For 8 crystals of space group Fm-3m that contain oxygen, the lattice parameter a and band gap have been calculated with rMS-RPBEl, using VASP. The results are collected in the table below. It should be stated that the mean atomic mass follows from the formula alone and is not a calculated quantity.

| crystal | mean atomic mass (u) | a (Å) | band gap (eV) |
|---|---|---|---|
| Ba2BiAsO6 | 65.46 | 8.426 | 1.41 |
| Ba2ZrTaO6 | 64.28 | 8.347 | 0.00 |
| Ba2HfTaO6 | 73.01 | 8.302 | 0.00 |
| Ba2BiPO6 | 61.06 | 8.223 | 2.60 |
| Ba2ScRuO6 | 51.67 | 8.219 | 0.38 |
| Ba2TiTaO6 | 59.95 | 8.158 | 0.00 |
| Sr2ScRuO6 | 41.73 | 8.086 | 0.33 |
| Ca2ScRuO6 | 32.22 | 7.987 | 0.27 |

The 3 crystals that contain tantalum have a mean band gap of 0.00 eV, compared with 1.00 eV for the others. A comparison of band gap and mean atomic mass across the table reveals no clear trend.

Calculations of this type do not indicate whether each of these crystals can be synthesised. Some are known only on paper.